Using PBEsol in the unnamed code, we calculated the product of resistivity and mean free path and Drude plasma energy of 9 crystals that contain carbon, and the results are listed below.

```
crystal   structure  resistivity × mean free path (×10⁻¹⁶ Ω m²)  Drude plasma energy (eV)
ZrTaCN          R3m                                         9.2                       6.8
TiTaWC3        I4mm                                         9.4                       6.1
NbMo2CN2       I4mm                                         9.4                       5.1
TaSiC2        P-4m2                                        10.6                       4.7
Ti2VC3       I4/mmm                                        11.6                       4.5
TiTaVC2         R3m                                        18.2                       2.6
Ta2VCN2        Amm2                                        20.5                       3.5
ZrTi2C3       P-3m1                                        25.2                       3.5
ZrMoC2        P-6m2                                        26.3                       3.2
```

There is a general tendency for the Drude plasma energy to be lower in crystals whose product of resistivity and mean free path is larger. Exceptions exist. Take ZrTi2C3: its product of resistivity and mean free path, 25.2 ×10⁻¹⁶ Ω m², is larger than that of TiTaVC2, 18.2 ×10⁻¹⁶ Ω m². Yet its Drude plasma energy, 3.5 eV, is higher than that of TiTaVC2, 2.6 eV. The highest Drude plasma energy in the table belongs to ZrTaCN (6.8 eV). The lowest Drude plasma energy belongs to TiTaVC2 (2.6 eV).